In the table, 7 point defects in crystals that contain silicon are listed together with their distance to the site's neighbours and substitution energy, obtained from PBE calculations performed in VASP.

```json
[
  {"crystal": "TiNbSi2", "crystal structure": "Immm", "defect": "Zr-doped, cell of 32 atoms", "mean distance to neighbours (Å)": 2.8780, "substitution energy (eV)": -0.1},
  {"crystal": "TiSi2", "crystal structure": "Fddd", "defect": "Mo-doped, cell of 36 atoms", "mean distance to neighbours (Å)": 2.6811, "substitution energy (eV)": 0.2},
  {"crystal": "SiGe3Sn2", "crystal structure": "P3m1", "defect": "In-doped, cell of 24 atoms", "mean distance to neighbours (Å)": 2.6748, "substitution energy (eV)": 0.3},
  {"crystal": "Si4GeC3", "crystal structure": "P-43m", "defect": "Al-doped, cell of 32 atoms", "mean distance to neighbours (Å)": 2.1423, "substitution energy (eV)": 0.3},
  {"crystal": "Mo3Si", "crystal structure": "Pm-3n", "defect": "Ga-doped, cell of 32 atoms", "mean distance to neighbours (Å)": 2.7684, "substitution energy (eV)": 0.6},
  {"crystal": "LaIrSi3", "crystal structure": "I4mm", "defect": "Sr-doped, cell of 25 atoms", "mean distance to neighbours (Å)": 3.2921, "substitution energy (eV)": 1.1},
  {"crystal": "TaSiC2", "crystal structure": "P3m1", "defect": "In-doped, +1.5% biaxial strain in the (0001) plane, cell of 32 atoms", "mean distance to neighbours (Å)": 2.2148, "substitution energy (eV)": 2.1}
]
```

For the crystals listed here, the substitution energy and the distance to the site's neighbours appear to be unrelated. The smallest distance to the site's neighbours was calculated for Al-doped Si4GeC3, 2.1423 Å, whereas Sr-doped LaIrSi3 reaches the largest distance to the site's neighbours in the set, 3.2921 Å.